The values of formation energy, volume per atom and density shown here for 17 crystals that contain antimony come from PBE+D3(BJ) calculations carried out in GPAW. The column for mean atomic mass is derived from the formula alone and is not a calculated result.

| crystal | structure | formation energy (eV/atom) | mean atomic mass (u) | volume per atom (Å³) | density (g/cm³) |
|---|---|---|---|---|---|
| LiGaSb2Se5 | P3m1 | −0.4803 | 79.45 | 22.71 | 5.8 |
| InSb | P4/nmm | 0.0159 | 118.29 | 27.35 | 7.2 |
| InSbTe2Se | P2_1/m | −0.2612 | 114.15 | 28.97 | 6.5 |
| SbSe3 | P4/mmm | 0.1047 | 89.67 | 23.63 | 6.3 |
| SrSbSe2F | P4/nmm | −1.7460 | 77.26 | 23.67 | 5.4 |
| VSbC2 | R3m | 0.7899 | 49.18 | 15.92 | 5.1 |
| CuSbPBr | P3m1 | −0.1419 | 74.05 | 21.57 | 5.7 |
| TaSbF | P3m1 | −0.8539 | 107.24 | 18.21 | 9.8 |
| GaIn2Sb2P | P3m1 | −0.0884 | 95.64 | 29.51 | 5.4 |
| NbSbH8 | C2/m | 0.5283 | 22.27 | 7.55 | 4.9 |
| Sb2TeSe | P3m1 | −0.1583 | 112.52 | 28.80 | 6.5 |
| Bi3Sb3Te4Se2 | P3m1 | −0.1682 | 138.38 | 30.72 | 7.5 |
| MoSbF | P-6m2 | −0.3947 | 78.90 | 18.12 | 7.2 |
| AlB3SbN3 | P3m1 | −0.5035 | 27.90 | 9.54 | 4.9 |
| B2SbAs3 | P-6m2 | 0.4228 | 61.36 | 20.78 | 4.9 |
| BiSbS2Br2 | Pmn2_1 | −0.6923 | 92.44 | 26.42 | 5.8 |
| Bi2SbTe3 | P3m1 | −0.1673 | 153.75 | 32.65 | 7.8 |

A larger volume per atom tends to go with a higher mean atomic mass, although not in every case. Comparing SrSbSe2F and TaSbF shows an exception. The volume per atom is larger for SrSbSe2F (23.67 Å³) than for TaSbF (18.21 Å³). The mean atomic mass, however, is lower for SrSbSe2F (77.26 u) than for TaSbF (107.24 u). The same happens with GaIn2Sb2P and InSb: GaIn2Sb2P has the larger volume per atom (29.51 Å³ vs 27.35 Å³), while its mean atomic mass (95.64 u) is lower than that of InSb (118.29 u). The mean volume per atom is 30.29 Å³ for the 4 crystals that contain tellurium and 20.38 Å³ for all the others. The volume per atom is largest for Bi2SbTe3 and smallest for NbSbH8, at 32.65 Å³ and 7.55 Å³ respectively.